### Calculated mean nearest-neighbour distance and band gap of crystals that contain selenium

The following table collects mean nearest-neighbour distance and band gap for 8 crystals that contain selenium. These are calculated values, obtained with r2SCAN using GPAW 26.7.0.

| crystal | structure | mean nearest-neighbour distance (Å) | band gap (eV) |
|---|---|---|---|
| RuSe2 | rutile | 2.447 | 0.00 |
| MgCuSe2 | P-6m2 | 2.529 | 0.00 |
| Cd4As2Se | P-6m2 | 2.579 | 0.00 |
| CoSe | NiAs type | 2.438 | 0.00 |
| Pb4TeSe3 | Pm-3m | 3.135 | 0.45 |
| Cd2Hg2SeS3 | Pmm2 | 2.566 | 0.50 |
| NaGaSe2 | R-3m | 2.709 | 0.91 |
| CsKNa2Se2 | P-4m2 | 3.250 | 2.00 |

There is a tendency in the table for the mean nearest-neighbour distance to be larger where the band gap is larger. Cd2Hg2SeS3 and Cd4As2Se are one example that goes against this tendency. Cd2Hg2SeS3 has the larger band gap (0.50 eV against 0.00 eV), but its mean nearest-neighbour distance is smaller: 2.566 Å against 2.579 Å.